### Mean nearest-neighbour distance, minimum optical phonon frequency and band gap of crystals that contain aluminium

The table gives calculated mean nearest-neighbour distance, minimum optical phonon frequency and band gap for 8 crystals that contain aluminium. The calculations were done in VASP at the PBE+D3(BJ) level.

| crystal | mean nearest-neighbour distance (Å) | min. optical phonon at Γ (cm⁻¹) | band gap (eV) |
|---|---|---|---|
| Al2B2As3P (P-6m2) | 2.20 | -349.6 | 0.000 |
| NbAlBr2N2 (Pm) | 2.19 | 84.6 | 1.036 |
| AlInAs2 (R3m) | 2.50 | 51.6 | 0.550 |
| AlBiO3 (P3m1) | 2.01 | 88.9 | 1.206 |
| Al2B2Sb3P (P-6m2) | 2.45 | -401.9 | 0.000 |
| Al2AsP (R3m) | 2.38 | 86.1 | 1.344 |
| AlHO2 (Pnma) | 1.37 | 168.2 | 5.869 |
| HfZnAl2O6 (P-3m1) | 1.89 | 47.7 | 1.082 |

AlHO2 comes out with the highest minimum optical phonon frequency in the table, 168.2 cm⁻¹, while Al2B2Sb3P has the lowest, -401.9 cm⁻¹. In general, the band gap and the minimum optical phonon frequency go up together, although not in every case. This does not hold for Al2AsP and AlBiO3, though: the band gap of Al2AsP is larger (1.344 eV compared with 1.206 eV), yet its minimum optical phonon frequency is lower than that of AlBiO3 (86.1 cm⁻¹ compared with 88.9 cm⁻¹). For the 3 crystals in the table that contain phosphorus, the mean minimum optical phonon frequency comes to -221.8 cm⁻¹. For all the others it is 88.2 cm⁻¹.

A quick word on reading the phonon table: any negative value is really an imaginary frequency, so the structure would not stay stable in this form.